Mean nearest-neighbour distance, work function and density of states near the Fermi level for a set of films that contain titanium

Listed below are the mean nearest-neighbour distance, work function and density of states near the Fermi level of 6 films that contain titanium. None of the values is taken from experiment: each was calculated with WC, with SIESTA used for the runs.

<table>
<tr><th>crystal</th><th>crystal structure</th><th>film</th><th>mean nearest-neighbour distance (Å)</th><th>work function (eV)</th><th>DOS within 0.2 eV of the Fermi level (states/eV per atom)</th></tr>
<tr><td>TiAl2(001)</td><td>I4_1/amd</td><td>12.1 Å</td><td>2.722</td><td>4.1</td><td>0.492</td></tr>
<tr><td>TiWO4(100)</td><td>I-4m2</td><td>3.9 Å</td><td>1.857</td><td>3.9</td><td>0.507</td></tr>
<tr><td>TiPdSi2(010)</td><td>P2_1/m</td><td>7.0 Å</td><td>2.427</td><td>4.4</td><td>0.601</td></tr>
<tr><td>TiSi(100)</td><td>Cmmm</td><td>7.3 Å</td><td>2.623</td><td>3.7</td><td>0.710</td></tr>
<tr><td>TiMoN(110)</td><td>I4_1md</td><td>4.4 Å</td><td>1.961</td><td>3.3</td><td>0.999</td></tr>
<tr><td>Ti2O3(0001)</td><td>R-3c</td><td>9.3 Å</td><td>1.925</td><td>2.6</td><td>1.014</td></tr>
</table>

- A tendency can be seen in the table: where the density of states near the Fermi level is higher, the work function is usually smaller.
- Exceptions do occur. For TiPdSi2(010), a density of states near the Fermi level of 0.601 states/eV per atom is found together with a work function of 4.4 eV, and for TiAl2(001), a density of states near the Fermi level of 0.492 states/eV per atom together with a work function of 4.1 eV. Thus TiPdSi2(010) has the higher density of states near the Fermi level, but its work function is larger.
- Of the crystals listed, TiPdSi2(010) has the largest work function (4.4 eV), while Ti2O3(0001) has the smallest work function (2.6 eV).